In the table below, 13 lead-doped crystals are listed together with their maximum gap near the Fermi level, change in volume per atom, substitution energy and distance to the site's neighbours, which were calculated with PBEsol using the unnamed plane-wave code.

| crystal | crystal structure | defect | max. gap near the Fermi level (eV) | change in volume (%) | substitution energy (eV) | mean distance to neighbours (Å) |
|---|---|---|---|---|---|---|
| Ba3MoO6 | C2/m | Pb-doped, cell of 40 atoms | 1.4 | -1.08 | 3.4 | 2.50 |
| SnS2 | I4_1/amd | Pb-doped, cell of 24 atoms | 0.4 | 1.42 | 1.3 | 2.67 |
| CaF2 | fluorite | Pb-doped, cell of 48 atoms | 6.0 | 1.81 | 5.1 | 2.49 |
| AlIn3P4 | P-42m | Pb-doped, −2.4% biaxial strain in the (001) plane, cell of 32 atoms | 0.6 | 1.98 | 2.4 | 2.67 |
| Sc2Ge2Te4Se | Cm | Pb-doped, cell of 36 atoms | 0.5 | 1.99 | 2.7 | 3.09 |
| ScN | zinc blende | Pb-doped, cell of 32 atoms | 1.6 | 2.04 | 5.5 | 2.34 |
| PtN2 | Pa-3 | Pb-doped, cell of 48 atoms | 1.3 | 2.11 | 3.0 | 2.22 |
| Y2ScGaN4 | R3m | Pb-doped, cell of 32 atoms | 0.5 | 2.29 | 2.6 | 2.32 |
| GaAgO2 | Pna2_1 | Pb-doped, cell of 32 atoms | 0.8 | 2.90 | 3.0 | 2.18 |
| ScTaO4 | P2/c | Pb-doped, cell of 24 atoms | 2.1 | 3.69 | 7.6 | 2.28 |
| Ba3In2O5F2 | I4/mmm | Pb-doped, cell of 24 atoms | 0.2 | 3.78 | 2.2 | 2.20 |
| ZnS | zinc blende | Pb-doped, cell of 32 atoms | 1.4 | 3.86 | 1.9 | 2.74 |
| ZrP2S6 | P4_2/m | Pb-doped, cell of 36 atoms | 0.7 | 6.48 | 2.6 | 2.60 |

For most entries, a higher substitution energy is accompanied by a larger maximum gap near the Fermi level. Pb-doped Sc2Ge2Te4Se and Pb-doped ZnS run against this tendency. Although Pb-doped Sc2Ge2Te4Se has the higher substitution energy (2.7 eV, compared with 1.9 eV for Pb-doped ZnS), its maximum gap near the Fermi level of 0.5 eV is smaller than the 1.4 eV of Pb-doped ZnS. The maximum gap near the Fermi level ranges from 0.2 eV for Pb-doped Ba3In2O5F2 to 6.0 eV for Pb-doped CaF2.

For the defect energies, neutral defects were assumed, and atoms were taken as exchanged with the pure elements.